In this exercise we work with 12 crystals that contain gold, whose effective hole mass, elastic constant C13 and maximum zone-centre phonon frequency without LO shift were computed at the PBEsol level in VASP 6.6.1.

| crystal | structure | hole mass (mₑ) | C13 (GPa) | max. phonon at Γ, no LO shift (cm⁻¹) |
|---|---|---|---|---|
| Hf2CoAuSn2 | R3m | 0.454 | 89.5 | 253.71 |
| CsAuCl3 | I4/mmm | 0.197 | 5.0 | 334.95 |
| ScAuO2 | P6_3/mmc | 0.600 | 119.1 | 691.90 |
| AuF | I4_1/amd | 0.509 | 23.9 | 440.03 |
| YAuO2 | R-3m | 0.523 | 100.7 | 658.78 |
| AuBr | I4_1/amd | 0.393 | 13.5 | 242.75 |
| AuIrS2 | R-3m | 0.583 | 108.6 | 461.77 |
| AuCl | I4_1/amd | 0.360 | 14.7 | 334.10 |
| AuIrSe2 | R-3m | 0.659 | 89.5 | 280.37 |
| Ga2CuAuS4 | I-4 | 0.243 | 71.7 | 358.85 |
| CsAuBr3 | I4/mmm | 0.137 | 4.4 | 236.16 |
| ScAuS2 | R-3m | 0.382 | 65.2 | 418.53 |

Effective hole mass and elastic constant C13 tend to move together here, a larger effective hole mass mostly coming with a higher elastic constant C13. AuBr runs against this trend. Its effective hole mass is larger than that of Ga2CuAuS4 (0.393 mₑ against 0.243 mₑ), yet its elastic constant C13 is lower (13.5 GPa against 71.7 GPa).

At the top of the range stands AuIrSe2, with an effective hole mass of 0.659 mₑ. At the bottom stands CsAuBr3, with 0.137 mₑ. Along AuF 0.509 mₑ, AuCl 0.360 mₑ, AuBr 0.393 mₑ, where one element moves down its group, the effective hole mass does not change steadily in one direction.